Listed are 6 crystals that contain phosphorus together with their net spin moment per atom outside the frozen 4f shells, formation energy and volume per atom. The numbers come from calculations with PBE, run in VASP 6.6.1. The mean atomic mass in the table is taken from the formula, not from the calculations.

```
crystal              net moment per atom, without frozen 4f (μB)  mean atomic mass (u)  formation energy (eV/atom)  volume per atom (Å³)
Nd3CoB5P2 (Cmcm)                                            0.08                 55.24                       -0.34                 14.01
NdCr4P2 (P4_2/mnm)                                          0.00                 59.17                       -0.49                 14.68
ErMn6Si3P (P-6m2)                                           1.01                 55.65                       -0.51                 13.27
PrTmMn7P4 (Pmn2_1)                                          0.98                 62.95                       -0.66                 14.31
Ho2CdNi7P3 (I-4m2)                                          0.00                 72.77                       -0.73                 14.24
LaPr3Co8P8 (P4/mmm)                                         0.22                 64.04                       -0.99                 15.69
```

The formation energy mostly runs against the mean atomic mass. Crystals whose mean atomic mass is higher generally show a lower formation energy. There are exceptions, NdCr4P2 among them. Its mean atomic mass (59.17 u) is higher than that of ErMn6Si3P (55.65 u), while its formation energy (-0.49 eV/atom) is higher than that of ErMn6Si3P (-0.51 eV/atom).